Numerical results for films with (001) faces: electron affinity and ionisation energy

This table contains 11 films with (001) faces. For each, the electron affinity and ionisation energy were calculated with PBE in GPAW 26.7.0.

| crystal | crystal structure | film | electron affinity (eV) | ionisation energy (eV) |
|---|---|---|---|---|
| CaSe(001) | rock salt | 14.9 Å | 2.589 | 4.80 |
| SnSe2(001) | Fd-3m | 8.3 Å | 5.280 | 5.65 |
| SnO2(001) | rutile | 6.5 Å | 6.162 | 6.90 |
| Co2SbAsS2(001) | P2_1 | 5.7 Å | 4.429 | 4.50 |
| ZrHfO4(001) | P2_1/c | 10.8 Å | 2.965 | 6.50 |
| Zr3Ti3S4O8(001) | – | 8 Å, S at the surface | 5.350 | 6.81 |
| Ba2HfO4(001) | I4/mmm | 13.6 Å | 0.950 | 3.67 |
| KNaH2(001) | – | 11 Å, Na at the surface | 1.529 | 4.41 |
| CdAs(001) | Pbca | 4.1 Å | 3.528 | 4.58 |
| PtBiTe(001) | P2_13 | 6.8 Å | 4.315 | 4.53 |
| Ge3SeO5(001) | – | 11 Å, Se at the surface | 5.073 | 6.32 |

The ionisation energy is highest for SnO2(001), at 6.90 eV, and lowest for Ba2HfO4(001), at 3.67 eV. In most cases, a larger electron affinity goes with a higher ionisation energy. The tendency does not hold for Co2SbAsS2(001) compared with CaSe(001). Although the electron affinity of Co2SbAsS2(001) is larger, at 4.429 eV against 2.589 eV, its ionisation energy of 4.50 eV is lower than the 4.80 eV of CaSe(001). Likewise, SnSe2(001) has a larger electron affinity than ZrHfO4(001) (5.280 eV against 2.965 eV) and still shows a lower ionisation energy (5.65 eV against 6.50 eV).